The following table gives calculated values for 11 crystals that contain aluminium: the refractive index, effective hole mass and shear modulus, obtained with PBEsol in the unnamed code.

| crystal | long-wavelength refractive index | hole mass (mₑ) | shear modulus (GPa) |
|---|---|---|---|
| Sc4AlGaN6 (C2/m) | 3.07 | 0.432 | 142.93 |
| Al2GaB3N6 (P3m1) | 2.26 | 0.703 | 139.66 |
| LuYAl2O6 (Imm2) | 2.06 | 1.025 | 102.31 |
| ScZn2Al2InO8 (C2/m) | 2.02 | 1.521 | 81.11 |
| AlGa4P5 (I-4m2) | 3.18 | 0.234 | 51.41 |
| Al3As2P (Imm2) | 3.02 | 0.271 | 41.56 |
| ZnAlGaSe4 (I-4) | 2.69 | 0.334 | 25.80 |
| AlAg2BS4 (I-4) | 2.65 | 0.838 | 23.88 |
| Li2Al2TeSe3 (C2) | 2.34 | 0.527 | 15.80 |
| KNaAl2Te4 (I422) | 2.70 | 0.529 | 13.44 |
| Ca2AlAgS4 (I-42m) | 2.20 | 1.815 | 4.95 |

The refractive index ranges from 2.02 for ScZn2Al2InO8 to 3.18 for AlGa4P5. The refractive index mostly runs against the effective hole mass: crystals with a larger effective hole mass generally show a lower refractive index. An exception can be seen in Sc4AlGaN6 and Al3As2P. With an effective hole mass of 0.432 mₑ against 0.271 mₑ, Sc4AlGaN6 has the larger effective hole mass, and still its refractive index is higher: 3.07 against 3.02 for Al3As2P.